## Calculated band gaps of crystals of space group R3c

Listed below are 14 crystals of space group R3c with their band gaps. The values were calculated in Quantum ESPRESSO 7.5 at the LDA level. Structural relaxation had been done beforehand with PBE. No calculation was needed for the mean atomic mass, which followed from the formula.

```
crystal  band gap (eV)  mean atomic mass (u)
BiFeO3           0.000                 62.56
RuBiO3           0.000                 71.61
LiNbO3           3.475                 29.57
ZnSnO3           0.995                 46.42
TiFeO3           0.000                 30.34
TiVO3            0.209                 29.36
HfZnO3           3.314                 58.37
ZnGeO3           1.302                 37.20
LiTaO3           3.624                 47.18
AlGaS3           1.242                 38.58
AlGaO3           3.573                 28.94
TiRuO3           0.376                 39.39
AlInO3           2.209                 37.96
ScGaS3           1.260                 42.17
```

In this set of crystals, the band gap gave no clear indication of the mean atomic mass.